**Minimum direct gap, volume per atom and formation energy: crystals of space group C2/m**

This table holds calculated minimum direct gap, volume per atom and formation energy for 16 crystals of space group C2/m. The method is PBEsol, and the program is VASP 6.6.1. Unlike the other columns, the mean atomic mass is taken from the formula alone.

```json
[
  {"crystal": "NaLiCo2O4", "minimum direct gap (eV)": 0.92, "volume per atom (Å³)": 8.646, "mean atomic mass (u)": 26, "formation energy (eV/atom)": -1.47},
  {"crystal": "AlGaAg2O4", "minimum direct gap (eV)": 1.12, "volume per atom (Å³)": 10.851, "mean atomic mass (u)": 47, "formation energy (eV/atom)": -1.56},
  {"crystal": "SiGe2Sn3N8", "minimum direct gap (eV)": 1.07, "volume per atom (Å³)": 11.267, "mean atomic mass (u)": 46, "formation energy (eV/atom)": -0.16},
  {"crystal": "VPO5", "minimum direct gap (eV)": 1.97, "volume per atom (Å³)": 11.820, "mean atomic mass (u)": 23, "formation energy (eV/atom)": -2.32},
  {"crystal": "Ce3ZrO8", "minimum direct gap (eV)": 2.03, "volume per atom (Å³)": 12.529, "mean atomic mass (u)": 53, "formation energy (eV/atom)": -3.52},
  {"crystal": "Cd4SiSnO8", "minimum direct gap (eV)": 0.31, "volume per atom (Å³)": 12.971, "mean atomic mass (u)": 52, "formation energy (eV/atom)": -1.53},
  {"crystal": "Y2Ge2O7", "minimum direct gap (eV)": 4.03, "volume per atom (Å³)": 13.992, "mean atomic mass (u)": 40, "formation energy (eV/atom)": -2.71},
  {"crystal": "Mg5ZnS6", "minimum direct gap (eV)": 2.15, "volume per atom (Å³)": 17.111, "mean atomic mass (u)": 32, "formation energy (eV/atom)": -1.33},
  {"crystal": "MoPb2O5", "minimum direct gap (eV)": 2.89, "volume per atom (Å³)": 17.214, "mean atomic mass (u)": 74, "formation energy (eV/atom)": -1.70},
  {"crystal": "Pb2TeO5", "minimum direct gap (eV)": 1.44, "volume per atom (Å³)": 17.231, "mean atomic mass (u)": 78, "formation energy (eV/atom)": -1.07},
  {"crystal": "Mg3Zn2Se5", "minimum direct gap (eV)": 0.53, "volume per atom (Å³)": 19.504, "mean atomic mass (u)": 60, "formation energy (eV/atom)": -0.90},
  {"crystal": "Ba2Nb2O7", "minimum direct gap (eV)": 4.38, "volume per atom (Å³)": 19.961, "mean atomic mass (u)": 52, "formation energy (eV/atom)": -2.94},
  {"crystal": "ZrPtSn2S8", "minimum direct gap (eV)": 0.69, "volume per atom (Å³)": 22.203, "mean atomic mass (u)": 65, "formation energy (eV/atom)": -0.66},
  {"crystal": "Mg3Te2Se", "minimum direct gap (eV)": 0.56, "volume per atom (Å³)": 23.889, "mean atomic mass (u)": 68, "formation energy (eV/atom)": -0.95},
  {"crystal": "Pb5Te2Se3", "minimum direct gap (eV)": 0.36, "volume per atom (Å³)": 30.321, "mean atomic mass (u)": 153, "formation energy (eV/atom)": -0.46},
  {"crystal": "Cs4NiPdBi4", "minimum direct gap (eV)": 0.28, "volume per atom (Å³)": 38.644, "mean atomic mass (u)": 153, "formation energy (eV/atom)": -0.32}
]
```

Crystals with a larger volume per atom mostly have a higher mean atomic mass too. AlGaAg2O4 and Mg5ZnS6 are one counterexample. The volume per atom of Mg5ZnS6 (17.111 Å³) is larger than that of AlGaAg2O4 (10.851 Å³), but the mean atomic mass of Mg5ZnS6 (32 u) is lower than that of AlGaAg2O4 (47 u). Averaged over the 9 crystals that contain oxygen, the volume per atom is 13.913 Å³. Over the remaining ones it is 23.277 Å³. The volume per atom ranges from 8.646 Å³ for NaLiCo2O4 up to 38.644 Å³ for Cs4NiPdBi4.